# On the formation energy and volume per atom of crystals that contain cobalt

Below are the formation energy and volume per atom of 13 crystals that contain cobalt. All values were calculated with PBE in VASP.

```
crystal,formation energy (eV/atom),volume per atom (Å³)
ErTl4Co (Cmcm),0.09,25.0
DyIn7Co2 (I4/mmm),-0.13,21.9
Nd3Co2Si3 (Cmcm),-0.61,20.0
Pr3Co4Si4 (Immm),-0.47,17.3
TbGa3Co2 (Cmcm),-0.45,15.9
Hf3Co3SiGe2 (P2_1/m),-0.71,15.0
TiTaCo2Si2 (P2_1/m),-0.77,13.2
Nb2Mn4FeCo (P1),0.06,13.1
CoIr (R-3m),0.04,12.9
PrCoNi3C (P6/mmm),-0.09,12.9
Co3Au (Cu3Au type),0.16,12.7
HfVCo7 (Cmme),-0.12,12.1
Ho2Co12P7 (P-6),-0.82,11.9
```

Co3Au had the highest formation energy, 0.16 eV/atom, and Ho2Co12P7 the lowest, -0.82 eV/atom. We saw no clear link between the volume per atom and the formation energy of these crystals. Averaged over the 4 crystals that contain silicon, the formation energy was -0.64 eV/atom, compared with -0.14 eV/atom for the others. TiTaCo2Si2 (13.2 Å³) and Nb2Mn4FeCo (13.1 Å³) were close in volume per atom but far apart in formation energy, at -0.77 eV/atom and 0.06 eV/atom.

PBE tends to overestimate volumes slightly, so the densities it gives are usually a little low. Calculations of this kind do not tell whether every crystal here can be made. Some of them exist only on paper.